# Calculated electron affinity and surface energy for films with (010) faces

We calculated the electron affinity and surface energy of 13 films with (010) faces with PBE in GPAW 26.7.0, and the table collects the results.

<table>
<tr><th>crystal</th><th>crystal structure</th><th>film</th><th>electron affinity (eV)</th><th>surface energy (J/m²)</th></tr>
<tr><td>Cd2SnO4(010)</td><td>Pbam</td><td>10.1 Å</td><td>5.232</td><td>0.7</td></tr>
<tr><td>AlInCu2O4(010)</td><td>C2/m</td><td>6.2 Å</td><td>4.332</td><td>0.7</td></tr>
<tr><td>Ge2BiSbTe5(010)</td><td>Cm</td><td>12.3 Å</td><td>4.001</td><td>0.1</td></tr>
<tr><td>Ge2SnTe2Se(010)</td><td>Cm</td><td>4.2 Å</td><td>3.917</td><td>0.1</td></tr>
<tr><td>ZrHfO4(010)</td><td>Pc</td><td>5.1 Å</td><td>3.825</td><td>1.5</td></tr>
<tr><td>MgHf2O5(010)</td><td>Cmcm</td><td>10.3 Å</td><td>3.590</td><td>1.8</td></tr>
<tr><td>ZrSiC2(010)</td><td>Pmc2_1</td><td>6.2 Å</td><td>3.462</td><td>1.8</td></tr>
<tr><td>Na2ZnGeO4(010)</td><td>C2/m</td><td>7.6 Å</td><td>2.991</td><td>0.8</td></tr>
<tr><td>Y2ScInN4(010)</td><td>Cm</td><td>8.4 Å</td><td>2.611</td><td>2.0</td></tr>
<tr><td>BaI2(010)</td><td>Pnma</td><td>10.9 Å</td><td>2.561</td><td>0.1</td></tr>
<tr><td>LiPbIO(010)</td><td>C2/m</td><td>6.1 Å</td><td>2.503</td><td>0.3</td></tr>
<tr><td>Cs2BrCl(010)</td><td>C2/m</td><td>12.8 Å</td><td>1.449</td><td>0.2</td></tr>
<tr><td>BaF2(010)</td><td>Pnma</td><td>8.2 Å</td><td>1.042</td><td>0.4</td></tr>
</table>

Y2ScInN4(010) and BaI2(010) show that a similar electron affinity need not mean a similar surface energy. The electron affinities are 2.611 eV and 2.561 eV, the surface energies 2.0 J/m² and 0.1 J/m². Sorting the crystals by electron affinity gives no clear pattern in their surface energy.